Comparing minimum direct gap, ionisation energy and electron affinity across films with (11-20) faces

Below are 10 films with (11-20) faces. Their minimum direct gap, ionisation energy and electron affinity come from calculations with HSEsol in VASP. The structures used here come from an earlier relaxation with LDA.

<table>
<tr><th>crystal</th><th>crystal structure</th><th>film</th><th>minimum direct gap (eV)</th><th>ionisation energy (eV)</th><th>electron affinity (eV)</th></tr>
<tr><td>MgSnSeS(11-20)</td><td>R3m</td><td>7.8 Å</td><td>1.957</td><td>5.1</td><td>3.2</td></tr>
<tr><td>Al2InSb3(11-20)</td><td>P3m1</td><td>6.6 Å</td><td>0.826</td><td>5.3</td><td>4.8</td></tr>
<tr><td>Na2YTlF8(11-20)</td><td>–</td><td>8 Å, Tl at the surface</td><td>5.671</td><td>9.2</td><td>3.8</td></tr>
<tr><td>TlBiTeSe(11-20)</td><td>R3m</td><td>4.3 Å</td><td>1.760</td><td>5.2</td><td>3.4</td></tr>
<tr><td>CdHgSeS(11-20)</td><td>R3m</td><td>4.2 Å</td><td>2.455</td><td>6.1</td><td>3.7</td></tr>
<tr><td>NaYF4(11-20)</td><td>R-3m</td><td>5.7 Å</td><td>7.977</td><td>9.3</td><td>1.3</td></tr>
<tr><td>Hg2TeSe(11-20)</td><td>P3m1</td><td>6.6 Å</td><td>1.782</td><td>5.8</td><td>4.0</td></tr>
<tr><td>ScAlN2(11-20)</td><td>R3m</td><td>9.7 Å</td><td>3.155</td><td>4.9</td><td>1.8</td></tr>
<tr><td>Cd2TeSe(11-20)</td><td>P3m1</td><td>4.4 Å</td><td>3.042</td><td>6.2</td><td>3.2</td></tr>
<tr><td>BP(11-20)</td><td>wurtzite</td><td>4.7 Å</td><td>1.471</td><td>6.2</td><td>5.4</td></tr>
</table>

Of all the crystals, BP(11-20) has the largest electron affinity (5.4 eV). NaYF4(11-20) has the smallest electron affinity (1.3 eV). The electron affinity and the minimum direct gap tend to move in opposite directions. A crystal with a larger electron affinity usually has a smaller minimum direct gap. An exception is Na2YTlF8(11-20). Its electron affinity is larger than that of MgSnSeS(11-20), at 3.8 eV against 3.2 eV. Its minimum direct gap is larger, though, at 5.671 eV against 1.957 eV.